# Results for crystals of space group Pmm2: minimum direct gap and volume per atom

For 7 crystals of space group Pmm2, the minimum direct gap and volume per atom were calculated with LDA using the unnamed code. The results are collected in the following table.

```
crystal,minimum direct gap (eV),volume per atom (Å³)
SrZr2PbO6,3.456,13.9
AlGa3SbAs3,0.391,23.5
BaZr2PbO6,3.553,14.2
CaZr2PbO6,3.295,13.8
Cs2ZnPbBr6,1.901,33.6
Ta3SbO10,2.136,13.5
B4PN3,0.972,10.3
```

The minimum direct gap ranges from 0.391 eV for AlGa3SbAs3 to 3.553 eV for BaZr2PbO6. The volume per atom and the minimum direct gap do not appear to be related in any systematic way here. The mean minimum direct gap is 3.435 eV for the 3 crystals that contain zirconium and 1.350 eV for all other crystals in the table. Descending one group of the periodic table gives the series CaZr2PbO6 3.295 eV, SrZr2PbO6 3.456 eV, BaZr2PbO6 3.553 eV. The minimum direct gap increases steadily along it.